Calculated outward shift of the neighbours and maximum shift of a host atom: point defects in crystals that contain barium

Calculated outward shift of the neighbours and maximum shift of a host atom of 20 point defects in crystals that contain barium are given below. Method: MACE-MPA-0. Program: MACE.

| crystal | crystal structure | defect | mean outward shift of neighbours (Å) | max. shift of a host atom (Å) |
|---|---|---|---|---|
| Ba3HfPb2O9 | P4/mmm | Pb vacancy, cell of 29 atoms | 0.065 | 0.22 |
| Ba5SrO6 | C2/m | O vacancy (next to 4 Ba and 2 Sr), cell of 23 atoms | 0.105 | 0.16 |
| Ba2Cu3O5 | Cmmm | O vacancy (site 3 of 3), cell of 49 atoms | 0.101 | 0.21 |
| Ba2ZrHfO6 | P4/mmm | O vacancy (next to 1 Hf and 1 Zr), cell of 29 atoms | 0.042 | 0.08 |
| Ba3Sr5Ti8O24 | P4/mmm | Sr vacancy (site 4 of 4), cell of 39 atoms | 0.082 | 0.09 |
| Ba2SrWO6 | R-3 | Ba vacancy, cell of 29 atoms | 0.180 | 0.22 |
| Ba3AlAs3 | Cmce | As vacancy (next to 2 Al), cell of 27 atoms | -0.353 | 0.38 |
| Ba2CuHgO4 | P4/mmm | O vacancy (5-fold site), cell of 31 atoms | -0.085 | 0.19 |
| Ba2YCu3O7 | Pmmm | Cu vacancy (site 1 of 2), cell of 25 atoms | 0.110 | 0.26 |
| BaCa2Sb2 | P-3m1 | Sb vacancy, cell of 29 atoms | 0.029 | 0.21 |
| Ba2LiOsO6 | Fm-3m | Ba vacancy, cell of 39 atoms | 0.048 | 0.05 |
| BaI2 | P-62m | I vacancy (11-fold site), cell of 26 atoms | -0.023 | 0.45 |
| Ba2TiNbO6 | P4/mmm | O vacancy (next to 1 Nb and 1 Ti), cell of 29 atoms | 0.059 | 0.11 |
| Ba2Ca2Cu3HgO8 | P4/mmm | Ca vacancy, cell of 31 atoms | 0.145 | 0.18 |
| BaNiRuAs2 | I-4m2 | Ru vacancy, cell of 24 atoms | -0.189 | 0.20 |
| Ba2Sr7 | P-3m1 | Sr vacancy (next to 3 Ba and 5 Sr), cell of 35 atoms | -0.150 | 0.21 |
| BaAl9FeNi | P-6m2 | Fe-on-Al antisite (next to 8 Al and 2 Fe), cell of 24 atoms | -0.042 | 0.12 |
| Ba2SbI | P3m1 | I vacancy, cell of 35 atoms | 0.077 | 0.10 |
| BaCu4As2 | R-3m | Ba vacancy, cell of 27 atoms | -0.010 | 0.03 |
| BaTe | rock salt | Ba vacancy, cell of 31 atoms | 0.106 | 0.11 |

Outward shift of the neighbours: maximum 0.180 Å (the Ba vacancy in Ba2SrWO6), minimum -0.353 Å (the As vacancy in Ba3AlAs3). Maximum shift of a host atom and outward shift of the neighbours show no clear relation in this table. Mean outward shift of the neighbours: -0.184 Å for the 3 crystals that contain arsenic, 0.050 Å for the rest.